Point defects in crystals that contain indium: change in volume per atom and distance to the site's neighbours

For 15 point defects in crystals that contain indium, the change in volume per atom and distance to the site's neighbours were calculated with PBE in VASP 6.6.1. The values are given below.

```
crystal       crystal structure                                                              defect  change in volume (%)  mean distance to neighbours (Å)
InGaZnO4                    R3m                                                            14.3% Si                  -0.3                            1.777
ScAlIn2O6                    R3                                          Zn-doped, cell of 40 atoms                   1.7                            2.100
GaIn3O6                      R3                                          Mg-doped, cell of 40 atoms                   0.7                            2.130
Y2ScInN4                  I-4m2                                          Al-doped, cell of 32 atoms                  -1.3                            2.277
ZnIn2Se4                  I-42m                                                              25% Si                  -2.1                            2.327
GaInP2                      R3m  Cd-doped, −1% biaxial strain in the (0001) plane, cell of 32 atoms                   0.3                            2.534
GaIn2SbAs2                 P3m1                                          Si-doped, cell of 24 atoms                  -1.0                            2.575
GaIn2As2P                  Imm2                                          Cd-doped, cell of 30 atoms                  -0.7                            2.632
Al4In4Sb5As3               P3m1                                                            8.33% Hg                  -0.4                            2.717
In4As3P                    Pmm2                    16.7% S, +3.6% biaxial strain in the (001) plane                   0.3                            2.733
Al2GaIn3Sb6               P-4m2                                          Sn-doped, cell of 24 atoms                   1.2                            2.907
BaIn4Si3                 P4/mmm                                                            8.33% Ge                   0.5                            2.981
InAg3                     P-6m2                                                            16.7% Au                  -0.1                            3.016
MgIn3                Cu3Au type                                          Cd-doped, cell of 32 atoms                   0.6                            3.319
In                       I4/mmm                                                            12.5% Ga                  -3.6                            3.349
```

No tendency linking the distance to the site's neighbours to the change in volume per atom can be made out from these values. The change in volume per atom of Zn-doped ScAlIn2O6, 1.7 %, is the largest change in volume per atom in the table. At the other end stands In with 12.5% Ga with -3.6 %.